In this experiment the maximum atomic spin moment and gap between filled and empty levels of 7 point defects in crystals that contain oxygen were computed with DD-PBE0, and the unnamed code was used for all runs. The table collects the results. Structural relaxation was not part of these runs. It had been done before, with HSE06.

| crystal | crystal structure | defect | max. spin moment of an atom (μB) | gap between filled and empty levels (eV) |
|---|---|---|---|---|
| HfSiO4 | I4_1/amd | Ru-doped, cell of 48 atoms | 1.10 | 3.014 |
| Ba2LaTaO6 | R-3 | N-doped, cell of 30 atoms | 0.70 | 2.585 |
| Al4Bi2O9 | Pbam | Ti-doped, cell of 30 atoms | 0.68 | 3.373 |
| SnO2 | P4_2/mnm | Ir-doped, cell of 24 atoms | 0.60 | 2.486 |
| Y2O3 | P-3m1 | P-doped, cell of 45 atoms | 0.58 | 1.940 |
| TiBi2O5 | Cmc2_1 | P-doped, cell of 32 atoms | 0.47 | 1.915 |
| Nb2O5 | C2/c | H-doped, cell of 28 atoms | 0.39 | 1.375 |

As a rule, where the gap between filled and empty levels is larger, the maximum atomic spin moment is larger too. Ti-doped Al4Bi2O9 and Ru-doped HfSiO4 go against this tendency: Ti-doped Al4Bi2O9 has the larger gap between filled and empty levels (3.373 eV against 3.014 eV), yet its maximum atomic spin moment is smaller, 0.68 μB against 1.10 μB. The largest gap between filled and empty levels in this set belongs to Ti-doped Al4Bi2O9 (3.373 eV) and the smallest to H-doped Nb2O5 (1.375 eV).